This entry collects the elastic constant C11, elastic constant C33 and static permittivity of 8 crystals of space group R-3. All values come from PBEsol calculations run in the unnamed plane-wave code.

| crystal | C11 (GPa) | C33 (GPa) | static relative permittivity |
|---|---|---|---|
| Al2O3 | 457.85 | 338.55 | 9.5 |
| MgGeO3 | 354.39 | 288.01 | 10.9 |
| In2CdSiO6 | 309.85 | 248.10 | 15.4 |
| MgHfO3 | 295.73 | 230.35 | 14.6 |
| Y2CdSiO6 | 284.74 | 219.22 | 17.4 |
| ZrZnO3 | 289.36 | 215.50 | 22.8 |
| Lu2CdSiO6 | 293.12 | 202.83 | 15.1 |
| AlGaS3 | 169.64 | 169.88 | 19.5 |

The static permittivity and the elastic constant C11 largely move against each other, and a lower elastic constant C11 is found mostly among the crystals whose static permittivity is higher. Among the crystals that break the pattern are In2CdSiO6 and MgHfO3, where a higher static permittivity for In2CdSiO6 (15.4 against 14.6) goes with a higher elastic constant C11 (309.85 GPa against 295.73 GPa). Of the crystals in the table, ZrZnO3 has the highest static permittivity, at 22.8, and Al2O3 has the lowest, at 9.5.